The following table collects calculated values of the maximum atomic spin moment and work function for 7 films with (10-10) faces that contain phosphorus. Each value was obtained with PBEsol, as implemented in GPAW.

```
crystal,crystal structure,film,max. spin moment of an atom (μB),work function (eV)
Mn2P(10-10),P-62m,15.6 Å,2.58,4.43
NbMnP2(10-10),P-3m1,8.5 Å,2.61,4.94
V3P2S(10-10),–,"8 Å, S at the surface",0.31,4.39
Mn3Sb2P(10-10),–,"10 Å, P at the surface",2.99,4.72
CrPtSbP(10-10),–,"7 Å, P at the surface",2.92,4.95
V3P2Se(10-10),–,"8 Å, Se at the surface",0.21,4.29
V3AsP2(10-10),–,"8 Å, As at the surface",0.44,4.81
```

The maximum atomic spin moment ranges from 0.21 μB for V3P2Se(10-10) to 2.99 μB for Mn3Sb2P(10-10). The table shows a tendency for the maximum atomic spin moment to grow as the work function grows. NbMnP2(10-10) and Mn3Sb2P(10-10) run against this tendency. NbMnP2(10-10) has the larger work function (4.94 eV against 4.72 eV), yet its maximum atomic spin moment is smaller (2.61 μB against 2.99 μB). Averaged over the 3 crystals that contain vanadium, the maximum atomic spin moment is 0.32 μB. The remaining crystals average 2.77 μB.